Computed densities of states near the Fermi level of selected crystals that contain palladium

The densities of states near the Fermi level shown for the following 9 crystals that contain palladium were obtained by calculation, with PBE as the method and FLEUR as the code. All geometries had been relaxed with PBEsol prior to the calculations reported here. The column for mean atomic mass needs no calculation, since the formula determines it.

```
crystal,structure,mean atomic mass (u),DOS within 0.2 eV of the Fermi level (states/eV per atom)
AlPd2Si2,P-3m1,59.2,0.39
CdPdO2,P4/mmm,62.7,0.43
Co3Pd,Pmmm,70.8,1.01
NiPd3Ge4,Pm,83.6,0.28
In2Ni3Pd,I4mm,85.4,0.51
Fe2PdPt,Pmmm,103.3,0.62
FeNiPdPt,Pmmm,104.0,0.83
PdIr3Si3Ge,Pm,105.0,0.23
LaIn2Pd,Cmmm,118.7,0.57
```

The density of states near the Fermi level is highest for Co3Pd and lowest for PdIr3Si3Ge, with values of 1.01 states/eV per atom and 0.23 states/eV per atom. Across these entries, the density of states near the Fermi level and the mean atomic mass vary without an evident pattern between them.